# Films that contain titanium: work function, surface energy, density of states at the Fermi level and mean nearest-neighbour distance

I ran r2SCAN calculations in the unnamed code for 6 films that contain titanium, and the table collects their work function, surface energy, density of states at the Fermi level and mean nearest-neighbour distance.

```
crystal	crystal structure	film	work function (eV)	surface energy (J/m²)	DOS at the Fermi level (states/eV per atom)	mean nearest-neighbour distance (Å)
TiWO4(100)	P-42_1m	9.6 Å	4.9	1.1	0.3	1.89
Ti3Ag(111)	Cu3Au type	9.3 Å	4.2	1.8	1.8	2.83
Ti2NiSn(100)	Ama2	9.1 Å	4.2	1.3	0.8	2.52
Ti2N(100)	I4_1/amd	10.3 Å	3.3	2.0	0.7	2.04
ZrTi2N3(001)	Immm	9.3 Å	3.2	3.0	0.3	2.10
TiN(110)	rock salt	5.9 Å	3.2	3.0	0.5	2.00
```

As a rule, the larger the mean nearest-neighbour distance, the higher the density of states at the Fermi level, although the trend is not strict. ZrTi2N3(001) does not fit the trend. Compared with TiN(110), its mean nearest-neighbour distance is larger (2.10 Å against 2.00 Å), while its density of states at the Fermi level is lower (0.3 states/eV per atom against 0.5 states/eV per atom). Averaged over the 3 crystals that contain nitrogen, the density of states at the Fermi level is 0.5 states/eV per atom, against 1.0 states/eV per atom for the rest.